### Comparing crystals of three elements by elastic constant C12, elastic constant C44 and band gap

The table below lists the elastic constant C12, elastic constant C44 and band gap of 6 crystals of three elements, all calculated with r2SCAN in VASP.

```
crystal,C12 (GPa),C44 (GPa),band gap (eV)
CsCdI3 (cubic perovskite),14,9.93,0.15
KTlCl2 (P-3m1),17,12.80,4.18
AlAgS2 (I-42d),62,24.04,2.50
SrPd2O6 (P-31m),109,37.10,0.00
Ga4As3P (P-43m),52,62.33,1.25
Si5GeSn2 (P-42m),49,62.59,0.43
```

The largest band gap belongs to KTlCl2, at 4.18 eV. At the other end sits SrPd2O6, whose band gap of 0.00 eV is the smallest in the table. Next, look at band gap against elastic constant C12. Here the values do not follow any clear pattern.